Computed volume per atom and density across crystals of space group Pmmn

This table collects calculated volume per atom and density for 8 crystals of space group Pmmn, obtained with PBEsol in VASP.

```
crystal   volume per atom (Å³)  density (g/cm³)
TiAl2N3                    8.7              4.6
MnCo                      10.1              9.4
Ag3Sb                     18.6              9.9
HfNb3Ge4                  16.9              9.2
InSb                      26.8              7.3
CuAu                      14.3             15.1
SrCa                      45.9              2.3
RuB2                       8.8              7.7
```

The density does not follow the volume per atom in any clear way here. Mean atomic mass divided by volume per atom gives the density. The units u and Å³ require a factor of 1.6605 to express it in g/cm³. The density ranges from 2.3 g/cm³ for SrCa to 15.1 g/cm³ for CuAu.